# Calculated density and lattice parameter a for crystals of space group F-43m that contain bismuth

VASP 6.6.1 was used to calculate the density and lattice parameter a of 8 crystals of space group F-43m that contain bismuth with PBE, and the results were entered in the table. The mean atomic mass listed for each crystal followed from its formula and was not computed.

```
crystal  mean atomic mass (u)  density (g/cm³)   a (Å)
HoGe4Bi                 110.7             8.44  8.0573
CaCu4Bi                  83.9             8.06  7.4568
BiO5                     48.2             7.58  6.3262
Zn5BiO                   78.8             6.80  8.1374
AuBiCl4                  91.3             6.50  8.2392
Li4PbBi                  74.0             5.71  8.0248
SrAl4Bi                  67.4             4.89  8.1903
Ca4BeBi                  63.1             3.04  9.3892
```

No crystal in the table exceeded Ca4BeBi in lattice parameter a, which came to 9.3892 Å, and none fell below BiO5, at 6.3262 Å. Crystals with a larger lattice parameter a tended to have a lower density. The tendency did not hold for HoGe4Bi and BiO5. With a larger lattice parameter a (8.0573 Å against 6.3262 Å), HoGe4Bi nevertheless had the higher density of the two (8.44 g/cm³ against 7.58 g/cm³). With a lattice parameter a of 8.0573 Å, HoGe4Bi was close to Li4PbBi (8.0248 Å), but its density of 8.44 g/cm³ differed clearly from the 5.71 g/cm³ of Li4PbBi.